Below are band gap and lattice parameter a for 12 crystals of space group I-4m2 that contain tellurium. The values were computed with PBEsol, using Quantum ESPRESSO 7.5.

| crystal | band gap (eV) | a (Å) |
|---|---|---|
| GeBiAsTe4 | 0.00 | 5.967 |
| InGeBiTe4 | 0.00 | 6.065 |
| ZnHg2Te3 | 0.00 | 4.505 |
| Hg5Te4Se | 0.00 | 4.576 |
| Cd2HgTe2Se | 0.00 | 4.527 |
| Cd3Hg2Te5 | 0.00 | 4.620 |
| GeBiSbTe4 | 0.00 | 6.080 |
| Hg5Te3Se2 | 0.00 | 4.531 |
| Be2Cd3TeS4 | 0.33 | 3.875 |
| Cd5TeSe4 | 0.34 | 4.375 |
| Cd5Te3Se2 | 0.41 | 4.499 |
| Zn5Te3Se2 | 0.97 | 4.178 |

The table shows a tendency toward a smaller lattice parameter a in crystals with a larger band gap. Compare Cd5Te3Se2 and Be2Cd3TeS4: band gap 0.41 eV against 0.33 eV, lattice parameter a 4.499 Å against 3.875 Å. Here the larger band gap comes with a lattice parameter a that is larger. Mean lattice parameter a: 6.037 Å for the 3 crystals that contain germanium, 4.410 Å for the rest.